Calculated density, band gap, formation energy and mean nearest-neighbour distance of crystals that contain oxygen

I have now computed density, band gap, formation energy and mean nearest-neighbour distance for 13 crystals that contain oxygen with PBE, running CP2K, and the results are collected in the following table. With PBE, the calculated volumes tend to be slightly larger than measured, so the densities come out slightly too low.

\begin{tabular}{lrrrr}
\hline
crystal & density (g/cm³) & band gap (eV) & formation energy (eV/atom) & mean nearest-neighbour distance (Å) \\
\hline
LaYZr2O7 (Imma) & 5.64 & 3.453 & -3.4756 & 2.154 \\
LuAlO3 (R-3c) & 8.17 & 5.008 & -3.2232 & 1.962 \\
Ba2HfO4 (I4/mmm) & 7.15 & 3.558 & -3.1951 & 2.277 \\
NaTaO3 (R3c) & 6.92 & 2.675 & -2.7386 & 2.057 \\
BaSrZrSnO6 (I-4) & 6.05 & 3.627 & -2.7044 & 2.232 \\
Li2TaNbO6 (R-3) & 5.88 & 2.781 & -2.6531 & 1.992 \\
La2BiO2 (I4/mmm) & 7.11 & 0.000 & -2.6243 & 2.661 \\
CdAl2O4 (spinel) & 5.01 & 2.650 & -2.3902 & 1.987 \\
BaMoO3 (cubic perovskite) & 6.84 & 0.000 & -2.3764 & 2.213 \\
Li3AlGa2O6 (C2/m) & 4.36 & 4.072 & -2.1961 & 2.007 \\
LuFePO (P4/nmm) & 8.22 & 0.000 & -1.9148 & 2.199 \\
Nb5SbO6 (I4/mmm) & 6.97 & 0.000 & -1.6830 & 2.101 \\
AgWO3 (cubic perovskite) & 9.39 & 0.000 & -1.4907 & 2.120 \\
\hline
\end{tabular}

Averaged over the 3 crystals that contain aluminium, the band gap is 3.910 eV. For the rest it is 1.609 eV. Broadly, a crystal with a larger band gap has a lower formation energy in these results. The trend fails for Li3AlGa2O6 and NaTaO3. Li3AlGa2O6 leads in band gap, 4.072 eV to 2.675 eV, and yet its formation energy of -2.1961 eV/atom is higher than the -2.7386 eV/atom of NaTaO3.